Here is a table of 11 crystals of the Cu3Au type with their maximum zone-centre phonon frequency without LO shift, bulk modulus and shear modulus, all calculated with PBE in CP2K.

| crystal | max. phonon at Γ, no LO shift (cm⁻¹) | bulk modulus (GPa) | shear modulus (GPa) |
|---|---|---|---|
| TaIr3 | 169.87 | 328.66 | 215.60 |
| InPt3 | 177.91 | 201.87 | 68.82 |
| PtMo3 | 221.16 | 264.47 | 115.32 |
| YZr3 | 161.07 | 73.04 | 25.84 |
| NiMo3 | 256.34 | 241.04 | 74.44 |
| TiAl3 | 342.76 | 106.25 | 69.52 |
| Pd3Ru | 219.03 | 201.01 | 85.89 |
| RhRu3 | 175.04 | 297.88 | 197.13 |
| Ru3Sb | 204.57 | 224.73 | 65.64 |
| NbIr3 | 160.92 | 318.27 | 206.90 |
| TaHg3 | 123.89 | 110.14 | 39.57 |

I could not see any consistent connection between the bulk moduli and the maximum zone-centre phonon frequencies without LO shift in this set. TiAl3 has the highest maximum zone-centre phonon frequency without LO shift, at 342.76 cm⁻¹, while TaHg3 has the lowest, at 123.89 cm⁻¹.